Volume per atom, density and minimum direct gap of crystals of space group R-3m

This table covers 8 crystals of space group R-3m. Its columns give the volume per atom, density and minimum direct gap, computed with PBE+D3(BJ) using SIESTA. The mean atomic mass is not a calculated result. It follows directly from the formula.

```
crystal  mean atomic mass (u)  volume per atom (Å³)  density (g/cm³)  minimum direct gap (eV)
CsRbH2                  55.10                29.072            3.147                     2.54
MgCl2                   31.74                22.292            2.364                     5.58
ZnCl2                   45.43                21.159            3.565                     4.62
LiAgCl2                 46.43                18.765            4.108                     3.15
Ca2NCl                  32.40                18.595            2.894                     2.40
ZnSnN2                  53.03                11.453            7.688                     0.64
LiGaF4                  25.44                10.292            4.105                     4.60
LiAlF4                  18.32                 9.655            3.151                     6.84
```

The minimum direct gap and the mean atomic mass tend to go opposite ways. A larger minimum direct gap usually comes with a lower mean atomic mass. There can be exceptions. LiAgCl2 and Ca2NCl break the pattern. The minimum direct gap of LiAgCl2 is larger: 3.15 eV against 2.40 eV. But its mean atomic mass is higher: 46.43 u against 32.40 u. Take ZnCl2 and LiGaF4. The minimum direct gap barely differs, 4.62 eV versus 4.60 eV. The mean atomic mass does differ, 45.43 u versus 25.44 u.